Here we compare 8 crystals of space group R3. We calculate their longitudinal speed of sound and mean nearest-neighbour distance with r2SCAN, using the unnamed plane-wave code.

```
crystal    longitudinal speed of sound (km/s)  mean nearest-neighbour distance (Å)
Hg6Se5S                                   3.0                                 2.62
Cd6Se5S                                   3.7                                 2.61
Nb3V3CoRh                                 6.4                                 2.50
Zn6Se5S                                   4.6                                 2.40
Co4SiGe3                                  6.1                                 2.33
ScGa3O6                                   7.7                                 1.94
AlGa5N6                                   7.9                                 1.92
ScAl2InO6                                 8.1                                 1.92
```

- Of all entries, ScAl2InO6 shows the highest longitudinal speed of sound (8.1 km/s), while Hg6Se5S shows the lowest longitudinal speed of sound (3.0 km/s).
- Where the mean nearest-neighbour distance is larger, the longitudinal speed of sound tends to be lower.
- Compare Nb3V3CoRh and Zn6Se5S. The mean nearest-neighbour distance of Nb3V3CoRh is larger, 2.50 Å against 2.40 Å, but its longitudinal speed of sound is higher: 6.4 km/s against 4.6 km/s.